**Calculated surface energy and mean nearest-neighbour distance of films with (100) faces**

The following table gathers 21 films with (100) faces, together with their surface energy and mean nearest-neighbour distance as calculated at the PET-OMat-S level in UPET.

```
crystal	crystal structure	film	surface energy (J/m²)	mean nearest-neighbour distance (Å)
Pb2SeS(100)	P4/nmm	4.3 Å	0.17	2.80
CsCuO(100)	Cmcm	8.9 Å	0.21	2.25
Cd2SeS(100)	P4/nmm	4.0 Å	0.29	2.57
ZnCd2SeS2(100)	I-4m2	8.1 Å	0.30	2.45
La3Pb7(100)	Cmmm	4.8 Å	0.61	3.32
Al2InAsP2(100)	Imm2	8.0 Å	0.68	2.40
Al2GaAs2P(100)	Imm2	7.9 Å	0.70	2.41
CaPd2Ge2(100)	I4/mmm	4.4 Å	0.81	2.56
Ni2CuSn(100)	Ama2	4.2 Å	1.16	2.52
PdPtSi2(100)	Pmn2_1	7.1 Å	1.31	2.40
LiFeP(100)	P4/nmm	9.1 Å	1.51	2.31
ZnGeN2(100)	Pna2_1	13.6 Å	1.53	1.88
PdIrSi2(100)	Pmn2_1	7.0 Å	1.65	2.36
SiGeN2O(100)	P2_1	9.7 Å	1.67	1.69
FeNi3(100)	Pmmn	4.1 Å	2.03	2.43
Hf2SiC(100)	Pmn2_1	9.6 Å	2.11	2.27
W2MoSi6(100)	C2/m	3.9 Å	2.15	2.47
NbAs(100)	I4_1md	8.6 Å	2.19	2.59
VPt3(100)	I4/mmm	7.7 Å	2.20	2.64
Zr2WSi2(100)	P4/mbm	10.0 Å	2.38	2.57
LiIr3(100)	Imm2	5.3 Å	2.58	2.54
```

If you compare the mean nearest-neighbour distance with the surface energy, you will not find a consistent pattern in this table. In mean nearest-neighbour distance, Ni2CuSn(100) and LiIr3(100) hardly differ (2.52 Å against 2.54 Å). In surface energy, however, they do: 1.16 J/m² for Ni2CuSn(100), 2.58 J/m² for LiIr3(100).